Crystals of two elements: minimum direct gaps

For this exercise I calculated the minimum direct gaps of 8 crystals of two elements with HSE06@PBE, running GPAW 26.7.0, and collected the results in the table below. I took crystal structures that had already been relaxed with r2SCAN. Only the mean atomic mass is not a calculated result here. The formula determines it.

| crystal | structure | mean atomic mass (u) | minimum direct gap (eV) |
|---|---|---|---|
| SiGe | P-6m2 | 50.4 | 1.1 |
| In2O3 | Ia-3 | 55.5 | 2.5 |
| SnS2 | I-42d | 60.9 | 2.9 |
| Nb2O5 | I4/mmm | 38.0 | 2.9 |
| Ge3N4 | P31c | 39.1 | 3.8 |
| I2O5 | P2_1/c | 47.7 | 4.1 |
| Nb2O5 | Pmmn | 38.0 | 4.9 |
| LuF3 | P-3m1 | 58.0 | 10.1 |

Minimum direct gap does not follow mean atomic mass here in any way I can make out. No crystal in the table has a minimum direct gap above that of LuF3 (10.1 eV) or below that of SiGe (1.1 eV).